In a series of UPET 0.3.1 calculations with PET-OMat-S, the distance to the site's neighbours and substitution energy were determined for 19 point defects in crystals that contain zinc, and the table summarizes the outcome.

| crystal | crystal structure | defect | mean distance to neighbours (Å) | substitution energy (eV) |
|---|---|---|---|---|
| ZnAlGaSe4 | I-4 | Cd-doped, cell of 35 atoms | 2.6631 | 0.82 |
| ZnCu2GeSe4 | I-42m | Hg-doped, cell of 32 atoms | 2.6669 | 0.73 |
| ZnSnO3 | R-3 | Sb-doped, cell of 40 atoms | 2.0382 | 0.88 |
| MgZnSe2 | P3m1 | Br-doped, cell of 36 atoms | 2.8022 | 0.74 |
| MgZn2 | cubic Laves | Ga-doped, cell of 24 atoms | 2.6431 | 0.24 |
| Mg2Zn5O7 | R3m | Ga-doped, cell of 42 atoms | 1.9162 | 0.03 |
| ZnCd2Te2Se | P3m1 | S-doped, cell of 24 atoms | 2.6191 | 0.04 |
| ZnCu2GeS4 | I-42m | Cd-doped, cell of 40 atoms | 2.5482 | 0.38 |
| ZnCd2HgSe4 | Cm | Cu-doped, cell of 32 atoms | 2.4672 | 0.40 |
| SrZn2P2 | P-3m1 | Ge-doped, cell of 30 atoms | 2.5265 | 1.60 |
| ZnGa2S4 | I-4 | Cd-doped, cell of 35 atoms | 2.5474 | 0.38 |
| Ca2ZnGe3H2 | Pm | Sr-doped, cell of 32 atoms | 2.5414 | −0.11 |
| Mg2Zn3O5 | R-3m | Ag-doped, cell of 40 atoms | 2.2877 | 3.27 |
| Zn5Be2Se3S4 | R3m | Bi-doped, cell of 42 atoms | 2.5686 | 3.42 |
| LiZn3SbO6 | R-3c | Cd-doped, cell of 44 atoms | 2.3481 | 3.32 |
| ZnS | zinc blende | Bi-doped, cell of 32 atoms | 2.6271 | 3.68 |
| Zn2SeS | P6_3mc | Al-doped, cell of 32 atoms | 2.3954 | 0.23 |
| NaZnH3 | cubic perovskite | Cd-doped, cell of 40 atoms | 2.7083 | 2.62 |
| Zn3Cd3TeS5 | P3m1 | Cu-doped, cell of 36 atoms | 2.3989 | 1.46 |

The calculated distance to the site's neighbours reaches its largest value for Br-doped MgZnSe2, namely 2.8022 Å, and its smallest for Ga-doped Mg2Zn5O7, namely 1.9162 Å. Sorting the crystals by distance to the site's neighbours does not bring their substitution energy into any recognizable order. With distance to the site's neighbours values of 2.6431 Å and 2.6271 Å, Ga-doped MgZn2 and Bi-doped ZnS are nearly equal in this respect, while their substitution energy values, 0.24 eV and 3.68 eV, are clearly apart.

Energies of the defects are given for neutral defects and for exchange of atoms with the pure elements.